We calculated the bulk modulus, density and density of states near the Fermi level of 11 crystals that contain carbon with PBE in GPAW 26.7.0, and the table summarizes the results. Unlike the other columns, the mean atomic mass follows from the chemical formula and needs no calculation. One should expect slightly too large volumes from PBE, and therefore slightly too low densities.

\begin{tabular}{lrrrrr}
\hline
crystal & structure & bulk modulus (GPa) & density (g/cm³) & mean atomic mass (u) & DOS within 0.2 eV of the Fermi level (states/eV per atom) \\
\hline
Si7C & P-43m & 104.20 & 2.461 & 26 & 0.05 \\
Si3C & Fmm2 & 117.32 & 2.540 & 24 & 0.11 \\
Si2GeC & P-4m2 & 113.34 & 3.786 & 35 & 0.19 \\
Ge7C & P-43m & 73.43 & 5.234 & 65 & 0.10 \\
NbVC2 & P4/mmm & 296.29 & 6.785 & 42 & 0.53 \\
TaSiC2 & P6\_3mc & 200.16 & 7.771 & 58 & 0.35 \\
TaNb3C4 & Pm-3m & 305.65 & 9.390 & 63 & 0.35 \\
TaNbC2 & P4/mmm & 314.79 & 11.028 & 74 & 0.34 \\
HfMoC & P3m1 & 211.54 & 11.138 & 95 & 0.66 \\
TaC & zinc blende & 223.59 & 11.342 & 96 & 0.37 \\
TaMoC2 & P4/mmm & 327.28 & 11.536 & 75 & 0.47 \\
\hline
\end{tabular}

The bulk modulus is highest for TaMoC2 (327.28 GPa) and lowest for Ge7C (73.43 GPa). Crystals with a higher bulk modulus mostly have a higher density as well, though this is a tendency and not a strict rule.

Compare Si3C with Ge7C. Although Si3C has the higher bulk modulus (117.32 GPa versus 73.43 GPa), its density of 2.540 g/cm³ is lower than the 5.234 g/cm³ of Ge7C. Likewise, NbVC2 has a higher bulk modulus than HfMoC (296.29 GPa and 211.54 GPa), but its density is lower than that of HfMoC: 6.785 g/cm³ for NbVC2 compared with 11.138 g/cm³ for HfMoC. Of the crystals in the table, 3 contain niobium. Their mean bulk modulus is 305.58 GPa, while the others average 171.36 GPa.